**The band gap and formation energy of crystals of space group Cm**

For this report I calculated the band gap and formation energy of 8 crystals of space group Cm with rev-vdW-DF2, using VASP 6.6.1, and the results are collected in the table. The column with the mean atomic mass only depends on the formula, so it is not a calculated result.

<table>
<tr><th>crystal</th><th>band gap (eV)</th><th>mean atomic mass (u)</th><th>formation energy (eV/atom)</th></tr>
<tr><td>Bi6Te3Se2S4</td><td>0.861</td><td>128.2</td><td>-0.3221</td></tr>
<tr><td>Bi2Te2S</td><td>0.289</td><td>141.0</td><td>-0.2157</td></tr>
<tr><td>BiSbTe2Se</td><td>0.243</td><td>133.0</td><td>-0.2152</td></tr>
<tr><td>GaIn3Te2SeS</td><td>0.193</td><td>97.6</td><td>-0.3996</td></tr>
<tr><td>TaMoSe4</td><td>0.000</td><td>98.8</td><td>-0.7389</td></tr>
<tr><td>GaInTe2</td><td>0.000</td><td>109.9</td><td>-0.2530</td></tr>
<tr><td>TaW3Si5</td><td>0.000</td><td>97.0</td><td>-0.2328</td></tr>
<tr><td>InB5P2N4</td><td>0.000</td><td>23.9</td><td>-0.2171</td></tr>
</table>

If I only take the 3 crystals that contain bismuth, the mean band gap is 0.464 eV. The other crystals give a mean of 0.039 eV. As far as I can see, the mean atomic mass tends to be higher where the band gap is larger, with some exceptions. For GaIn3Te2SeS and GaInTe2, the relation is reversed. The band gap of GaIn3Te2SeS is larger (0.193 eV against 0.000 eV), but its mean atomic mass is lower (97.6 u against 109.9 u).